# Single layers that contain sulfur and their ionisation energy and mean nearest-neighbour distance

The table lists the ionisation energy and mean nearest-neighbour distance of 8 single layers that contain sulfur. All values were calculated with AM05 in SIESTA 5.4.2.

| crystal | ionisation energy (eV) | mean nearest-neighbour distance (Å) |
|---|---|---|
| PdPtSe2S2 | 5.159 | 2.304 |
| VReS4 | 5.722 | 2.341 |
| GeS | 4.617 | 2.403 |
| HfMoSnS6 | 5.658 | 2.457 |
| NbSI2 | 4.973 | 2.511 |
| ZrSnS4 | 6.486 | 2.564 |
| HfSn2S6 | 6.650 | 2.570 |
| PbS | 4.361 | 2.697 |

Knowing the mean nearest-neighbour distance does not help to predict the ionisation energy in this set. The ionisation energy ranges from 4.361 eV for PbS to 6.650 eV for HfSn2S6. Among the crystals, 3 contain tin. On average, their ionisation energy is 6.265 eV. The remaining crystals average 4.966 eV.